## Calculated mean nearest-neighbour distance, minimum optical phonon frequency and maximum zone-centre phonon frequency without LO shift of crystals that contain rhodium

Calculated values of mean nearest-neighbour distance, minimum optical phonon frequency and maximum zone-centre phonon frequency without LO shift for 13 crystals that contain rhodium are collected in the table. The calculations used PET-MAD-S 1.6 in UPET 0.3.1.

```json
[
  {"crystal": "Rh2IrSn (I4/mmm)", "mean nearest-neighbour distance (Å)": 2.763, "min. optical phonon at Γ (cm⁻¹)": 114, "max. phonon at Γ, no LO shift (cm⁻¹)": 222.3},
  {"crystal": "PtRh (R-3m)", "mean nearest-neighbour distance (Å)": 2.727, "min. optical phonon at Γ (cm⁻¹)": 129, "max. phonon at Γ, no LO shift (cm⁻¹)": 228.6},
  {"crystal": "PtRh (P-3m1)", "mean nearest-neighbour distance (Å)": 2.689, "min. optical phonon at Γ (cm⁻¹)": 43, "max. phonon at Γ, no LO shift (cm⁻¹)": 229.7},
  {"crystal": "Rh9Mo (P-6m2)", "mean nearest-neighbour distance (Å)": 2.678, "min. optical phonon at Γ (cm⁻¹)": 39, "max. phonon at Γ, no LO shift (cm⁻¹)": 244.6},
  {"crystal": "RhSn (NiAs type)", "mean nearest-neighbour distance (Å)": 2.676, "min. optical phonon at Γ (cm⁻¹)": 137, "max. phonon at Γ, no LO shift (cm⁻¹)": 203.8},
  {"crystal": "RhTe2 (CdI2 type)", "mean nearest-neighbour distance (Å)": 2.659, "min. optical phonon at Γ (cm⁻¹)": 104, "max. phonon at Γ, no LO shift (cm⁻¹)": 177.7},
  {"crystal": "TiV3Rh12 (Im-3m)", "mean nearest-neighbour distance (Å)": 2.657, "min. optical phonon at Γ (cm⁻¹)": 99, "max. phonon at Γ, no LO shift (cm⁻¹)": 255.5},
  {"crystal": "RhRu3 (P-6m2)", "mean nearest-neighbour distance (Å)": 2.643, "min. optical phonon at Γ (cm⁻¹)": 115, "max. phonon at Γ, no LO shift (cm⁻¹)": 239.7},
  {"crystal": "TiAl2Rh (P3m1)", "mean nearest-neighbour distance (Å)": 2.618, "min. optical phonon at Γ (cm⁻¹)": 91, "max. phonon at Γ, no LO shift (cm⁻¹)": 347.9},
  {"crystal": "Al2CuRh (C2/m)", "mean nearest-neighbour distance (Å)": 2.556, "min. optical phonon at Γ (cm⁻¹)": 143, "max. phonon at Γ, no LO shift (cm⁻¹)": 379.5},
  {"crystal": "Cu2Rh (CdI2 type)", "mean nearest-neighbour distance (Å)": 2.551, "min. optical phonon at Γ (cm⁻¹)": 96, "max. phonon at Γ, no LO shift (cm⁻¹)": 231.7},
  {"crystal": "Al2CuRh (P3m1)", "mean nearest-neighbour distance (Å)": 2.490, "min. optical phonon at Γ (cm⁻¹)": 99, "max. phonon at Γ, no LO shift (cm⁻¹)": 379.1},
  {"crystal": "ScRh6Se2C2 (Pm)", "mean nearest-neighbour distance (Å)": 2.127, "min. optical phonon at Γ (cm⁻¹)": 51, "max. phonon at Γ, no LO shift (cm⁻¹)": 718.6}
]
```

The mean nearest-neighbour distance is largest for Rh2IrSn (2.763 Å) and smallest for ScRh6Se2C2 (2.127 Å). On the whole, the crystals with a higher maximum zone-centre phonon frequency without LO shift are those with a smaller mean nearest-neighbour distance, with some exceptions. PtRh (R-3m) runs against this: its maximum zone-centre phonon frequency without LO shift is higher than that of RhTe2 (228.6 cm⁻¹ against 177.7 cm⁻¹), yet its mean nearest-neighbour distance, 2.727 Å, is larger than the 2.659 Å of RhTe2.